Calculated minimum direct gap and electron affinity are given for 15 films that contain phosphorus, using PBE+D3(BJ) as implemented in GPAW. The structures used here come from relaxations with PBEsol.

```
crystal          crystal structure    film  minimum direct gap (eV)  electron affinity (eV)
Ga2PN(11-20)                  P3m1   3.5 Å                     2.32                    3.06
Al2PN(11-20)                   R3m   3.5 Å                     2.85                    3.21
Ga3SbAsP(11-20)               P3m1   4.1 Å                     1.77                    3.47
GaInP2(11-20)                  R3m   4.0 Å                     2.14                    3.51
AlInP2(11-20)                  R3m   4.0 Å                     2.19                    3.55
GaP(10-10)                wurtzite  13.3 Å                     1.59                    3.78
AlInAsP(11-20)                 R3m   8.1 Å                     1.64                    3.88
GaTlAsP(11-20)                 R3m   4.1 Å                     1.47                    3.94
AlGaInP3(11-20)               P3m1   7.9 Å                     1.59                    4.12
Al3GaP4(010)                    Cm   5.8 Å                     1.29                    4.41
InBP2(11-20)                   R3m   7.3 Å                     0.78                    4.42
BP(10-10)                 wurtzite  11.0 Å                     1.50                    4.47
Ga2AsP(010)                     Cm   5.9 Å                     1.35                    4.51
AlP(110)               zinc blende   9.7 Å                     1.29                    4.73
Al5AsP4(100)                   I-4   4.4 Å                     0.45                    4.98
```

A larger electron affinity mostly goes with a smaller minimum direct gap, though not in every case. For AlInP2(11-20) and Ga3SbAsP(11-20), the trend is reversed: 3.55 eV against 3.47 eV in electron affinity, but 2.19 eV against 1.77 eV in minimum direct gap, so the minimum direct gap of AlInP2(11-20) is larger. Among all entries, Al5AsP4(100) has the largest electron affinity at 4.98 eV, while Ga2PN(11-20) has the smallest at 3.06 eV.